**Computed formation energy and minimum optical phonon frequency, crystals of four elements**

The data set covers 12 crystals of four elements. Their formation energy and minimum optical phonon frequency are computed values, from MACE-MPA-0 calculations run in MACE 0.3.16.

```
crystal              formation energy (eV/atom)  min. optical phonon at Γ (cm⁻¹)
Li2Nb2ZnO7 (I4/mmm)                       -2.22                             -166
Sr2TiReO6 (Fm-3m)                         -2.74                              -74
Zr2FeBiTe2 (P-4m2)                        -0.44                              -40
Ta2Cu2P3Cl3 (Amm2)                        -0.45                               21
ZrHfTi2O8 (P422)                          -3.36                               53
AlGa7As5N3 (Cm)                           -0.24                               59
Y2ScAlO6 (Cm)                             -3.41                               68
ZrHfTi2N4 (Pmmm)                          -1.73                               82
ZrHf2TiN4 (P2/m)                          -1.77                               85
ZrTaSiN (R3m)                             -0.77                               95
HfCoNiSi2 (I-4m2)                         -0.76                              105
TaNb3B3C (R3m)                            -0.59                              116
```

At -0.24 eV/atom, the formation energy of AlGa7As5N3 is the highest in the table, whereas that of Y2ScAlO6, at -3.41 eV/atom, is the lowest. Across these entries, minimum optical phonon frequency does not follow formation energy in any obvious way. Please read any negative phonon frequency in the table as an imaginary one. It shows that the structure is not stable in this form.